# Density, formation energy and mean nearest-neighbour distance of crystals of space group Cmmm

This table gives calculated density, formation energy and mean nearest-neighbour distance for 17 crystals of space group Cmmm. The method is MACE-MPA-0, and the calculations were done in MACE. The mean atomic mass comes from the formula alone, not from the calculations.

```
crystal     density (g/cm³)  mean atomic mass (u)  formation energy (eV/atom)  mean nearest-neighbour distance (Å)
HfFeH2                 11.2                 59.09                      -0.260                                 1.93
HfSnS4                  5.1                 70.91                      -0.829                                 2.51
NbRuO4                  6.1                 43.00                      -1.907                                 2.03
AgAu3                  16.1                174.69                      -0.036                                 2.94
KScBr4                  2.9                 67.28                      -1.857                                 2.75
LaCo3Ni2                8.3                 72.18                      -0.098                                 2.49
CoCu                    8.8                 61.24                       0.185                                 2.44
Ta2Se5                  6.4                108.11                      -0.426                                 2.50
TiSnS4                  3.8                 49.14                      -0.675                                 2.44
Hf3SiO8                 8.4                 57.63                      -3.377                                 1.93
TiSnO4                  5.5                 38.43                      -2.482                                 2.00
ZnCd3O4                 7.6                 58.33                      -1.187                                 2.24
Ba3Zr2SnO9              6.3                 57.14                      -3.035                                 2.28
Zr2SiGeO8               5.2                 34.26                      -2.765                                 1.89
RuSnSe4                 5.8                 89.28                      -0.088                                 2.53
Ba3Ni                   3.9                117.67                       0.057                                 3.11
TiTaO4                  7.1                 48.80                      -3.021                                 2.02
```

At one end of the formation energy column stands CoCu with 0.185 eV/atom. At the other end stands Hf3SiO8 with -3.377 eV/atom. As a rule here, the formation energy is higher in crystals whose mean atomic mass is higher. Compare Ta2Se5 with CoCu. With 108.11 u against 61.24 u, Ta2Se5 has the higher mean atomic mass. Its formation energy, however, is lower, at -0.426 eV/atom against 0.185 eV/atom. Splitting the table helps here. The 7 crystals that contain oxygen have a mean formation energy of -2.539 eV/atom, the others one of -0.403 eV/atom. TiSnS4 and TiTaO4 have nearly the same mean atomic mass, 49.14 u and 48.80 u, but clearly different formation energies: -0.675 eV/atom and -3.021 eV/atom.